Table of minimum direct gap, surface energy, ionisation energy and electron affinity, films that contain indium

For 8 films that contain indium, minimum direct gap, surface energy, ionisation energy and electron affinity were computed. The method was PBE, and the program was Quantum ESPRESSO. The table shows the results.

```
crystal,crystal structure,film,minimum direct gap (eV),surface energy (J/m²),ionisation energy (eV),electron affinity (eV)
GaIn4As3P2(100),Imm2,6.4 Å,0.8,0.55,5.0,4.51
Al2GaIn2Sb5(11-20),R3m,6.8 Å,0.5,0.43,4.7,4.52
Ga2InN3(100),Cmc2_1,10.0 Å,1.2,1.52,6.1,4.89
LuInO3(100),C2/m,5.8 Å,2.4,0.86,6.1,3.83
In2CS(11-20),R3m,5.8 Å,0.4,0.80,4.8,4.35
ScInO3(0001),R-3,9.7 Å,2.8,1.06,6.2,3.41
InP(110),zinc blende,6.3 Å,1.2,0.63,5.2,4.49
GaIn2AsP2(010),Imm2,4.2 Å,1.2,0.45,5.0,3.87
```

A higher ionisation energy mostly goes with a larger minimum direct gap. In2CS(11-20) does not follow this. Its ionisation energy is higher than that of Al2GaIn2Sb5(11-20), 4.8 eV against 4.7 eV. Yet its minimum direct gap is smaller: 0.4 eV against 0.5 eV. ScInO3(0001) has the largest minimum direct gap in the table, 2.8 eV. The smallest minimum direct gap belongs to In2CS(11-20), with 0.4 eV.